Table of minimum direct gap and ionisation energy for films that contain oxygen

Here we look at 6 films that contain oxygen. Their minimum direct gap and ionisation energy were calculated with PBEsol+D3(BJ) in SIESTA and are given in the table.

```
crystal       crystal structure    film  minimum direct gap (eV)  ionisation energy (eV)
MgO(110)              rock salt   6.0 Å                    1.952                   4.441
ZnO(100)               P4_2/mnm  11.0 Å                    1.230                   5.832
LuOF(0001)                 R-3m  12.4 Å                    4.778                   6.490
KClO3(010)               P2_1/m   8.4 Å                    4.583                   6.671
In2O3(0001)                R-3c   9.6 Å                    1.474                   7.084
Si3GeO8(010)               Cmmm   9.1 Å                    1.946                   7.539
```

Knowing the ionisation energy of a crystal here tells us little about its minimum direct gap. The ionisation energy spans from 4.441 eV for MgO(110) to 7.539 eV for Si3GeO8(010).